Calculations with r2SCAN+D3(BJ) in GPAW supply the minimum direct gaps of 8 crystals of space group P-3m1, which the following table sets side by side. The mean atomic mass does not come from the calculations. It follows directly from the chemical formula.

```
crystal    mean atomic mass (u)  minimum direct gap (eV)
ZrHf4Se10                 106.3                    1.409
Pd3P2S8                    49.1                    1.823
PtSeS                     102.0                    0.748
SrAl2C2                    33.1                    1.733
HfSn4Se10                  96.2                    1.250
Hf2TiS6                    66.4                    0.722
Bi2Sb4Te9                 136.9                    0.389
CaH2O2                     14.8                    5.029
```

Where the minimum direct gap is larger, the mean atomic mass tends to be lower. With a minimum direct gap of 1.409 eV, ZrHf4Se10 outranks Hf2TiS6 at 0.722 eV. Its mean atomic mass, however, comes out higher: 106.3 u for ZrHf4Se10 against 66.4 u for Hf2TiS6. The minimum direct gap ranges from 0.389 eV for Bi2Sb4Te9 up to 5.029 eV for CaH2O2.